**Carbon vacancies in crystals that contain carbon: maximum shift of a host atom and defect formation energy**

The table below lists the maximum shift of a host atom and defect formation energy of 15 carbon vacancies in crystals that contain carbon, calculated with PBE in Quantum ESPRESSO 7.5.

```
crystal    crystal structure                                                                defect  max. shift of a host atom (Å)  defect formation energy (eV)
Si5Ge2C3                P3m1                             C vacancy (site 2 of 3), cell of 29 atoms                          1.394                         −1.63
In2CO                   P3m1                                           C vacancy, cell of 35 atoms                          0.272                         −1.60
HfTi2MoC4               P2/m             C vacancy (next to 1 Hf, 2 Mo and 3 Ti), cell of 31 atoms                          0.145                         −0.31
Si5PbC6                 P3m1                             C vacancy (site 1 of 6), cell of 35 atoms                          0.143                         −2.18
HfTiC2                  R-3m                                           C vacancy, cell of 27 atoms                          0.136                          0.91
C                    diamond                                           C vacancy, cell of 31 atoms                          0.119                          6.37
V3CN2                  P-3m1                                           C vacancy, cell of 23 atoms                          0.107                          0.00
TiSiC2                  P3m1                             C vacancy (site 8 of 8), cell of 47 atoms                          0.103                          1.19
ZrHfC2                  R-3m                                           C vacancy, cell of 27 atoms                          0.088                          1.21
HfC                   I4/mmm  C vacancy, −0.8% biaxial strain in the (001) plane, cell of 31 atoms                          0.083                          1.33
TiC                rock salt                                           C vacancy, cell of 31 atoms                          0.083                         −1.02
Ti4C3N                  R-3m                             C vacancy (site 2 of 2), cell of 31 atoms                          0.079                          1.01
Ta4C3                    R3m                             C vacancy (site 1 of 3), cell of 27 atoms                          0.050                          1.97
SiC                     P3m1                             C vacancy (site 5 of 5), cell of 39 atoms                          0.049                          3.46
Nb2AlC              P6_3/mmc                                           C vacancy, cell of 31 atoms                          0.019                          2.51
```

- Of the crystals in the table, the C vacancy in Si5Ge2C3 has the largest maximum shift of a host atom, 1.394 Å, and the C vacancy in Nb2AlC the smallest, 0.019 Å.
- The table suggests that the maximum shift of a host atom generally runs against the defect formation energy: crystals whose defect formation energy is higher mostly have a maximum shift of a host atom that is smaller.
- Looking closely, the C vacancy in C and the C vacancy in Ti4C3N do not fit the pattern. The defect formation energy is 6.37 eV for the C vacancy in C and 1.01 eV for the C vacancy in Ti4C3N, while the maximum shift of a host atom is 0.119 Å for the C vacancy in C and 0.079 Å for the C vacancy in Ti4C3N, so the maximum shift of a host atom of the C vacancy in C is larger.
- The crystals the C vacancy in Si5Ge2C3 and the C vacancy in In2CO have nearly the same defect formation energy, −1.63 eV and −1.60 eV, yet their maximum shift of a host atom differs clearly, at 1.394 Å for the C vacancy in Si5Ge2C3 and 0.272 Å for the C vacancy in In2CO.

We treat the defects as neutral, with energies that refer to exchanging atoms with the pure elements.